A table of electron affinity and ionisation energy for films with (110) faces

This table brings together 12 films with (110) faces and their electron affinity and ionisation energy. The numbers come from optB86b-vdW calculations run in VASP 6.6.1. For the geometry, we relied on structures that had already been relaxed with PBEsol.

```
crystal            crystal structure                     film  electron affinity (eV)  ionisation energy (eV)
LiAsSe2(110)                    C2/m                   16.3 Å                    4.87                     5.1
Be5Sn5Sb6P4(110)                   –   11 Å, P at the surface                    4.85                     4.9
Be5Sn5Sb6As4(110)                  –  11 Å, As at the surface                    4.77                     4.8
GeSe2(110)                     I-42d                    8.2 Å                    4.66                     6.1
GaN(110)                 zinc blende                   15.9 Å                    4.40                     6.0
PbS(110)                   rock salt                   18.8 Å                    4.27                     4.3
InP(110)                 zinc blende                   12.5 Å                    4.24                     5.3
TiNiGe(110)                        –   8 Å, Ge at the surface                    4.22                     4.3
Ti2Ni2SiGe(110)                    –   8 Å, Si at the surface                    4.16                     4.2
InCuTe2(110)                   I-42d                    8.7 Å                    4.08                     4.9
AlSb(110)                zinc blende                    4.4 Å                    3.86                     5.3
BaTiS4(110)                     C2/c                   12.7 Å                    3.62                     4.9
```

Sorting by ionisation energy leaves the electron affinity scattered without a clear pattern. On average, the ionisation energy is 4.5 eV for the 3 crystals that contain titanium and 5.2 eV for the rest.